A table of point defects in crystals that contain phosphorus with their change in volume per atom and distance to the site's neighbours

The table below listed the change in volume per atom and distance to the site's neighbours of 9 point defects in crystals that contain phosphorus, all calculated with PET-MAD-S 1.6+D3(BJ) in UPET 0.3.1.

| crystal | crystal structure | defect | change in volume (%) | mean distance to neighbours (Å) |
|---|---|---|---|---|
| InBP2 | P-4m2 | Si-doped, cell of 32 atoms | -1.98 | 2.2719 |
| Au2P3 | C2/m | Cd-doped, cell of 30 atoms | 1.08 | 2.4800 |
| Ga2AsP | Pm | C-doped, cell of 24 atoms | -4.89 | 2.0402 |
| Ga2In2AsP3 | Pmm2 | 8.33% Ge | 0.85 | 2.4832 |
| Ag3PS4 | Pmn2_1 | Te-doped, cell of 32 atoms | 2.33 | 2.4324 |
| Al2GaP3 | P3m1 | Zn-doped, cell of 24 atoms | 0.03 | 2.3426 |
| Al3Ga3InP7 | Cm | 11.1% Ge | -0.03 | 2.3431 |
| AlGaIn2P4 | Cm | 25% Si, −2% biaxial strain in the (001) plane | -2.58 | 2.3036 |
| AlGa3InBP6 | P1 | As-doped, cell of 48 atoms | 0.45 | 2.4201 |

On the whole, the change in volume per atom was larger where the distance to the site's neighbours was larger. For Ga2In2AsP3 with 8.33% Ge compared with Te-doped Ag3PS4, the tendency was reversed. The distance to the site's neighbours was 2.4832 Å against 2.4324 Å, while the change in volume per atom was 0.85 % against 2.33 %, so Ga2In2AsP3 with 8.33% Ge had the larger distance to the site's neighbours and still the smaller change in volume per atom. Of all entries, Te-doped Ag3PS4 had the largest change in volume per atom (2.33 %) and C-doped Ga2AsP the smallest change in volume per atom (-4.89 %).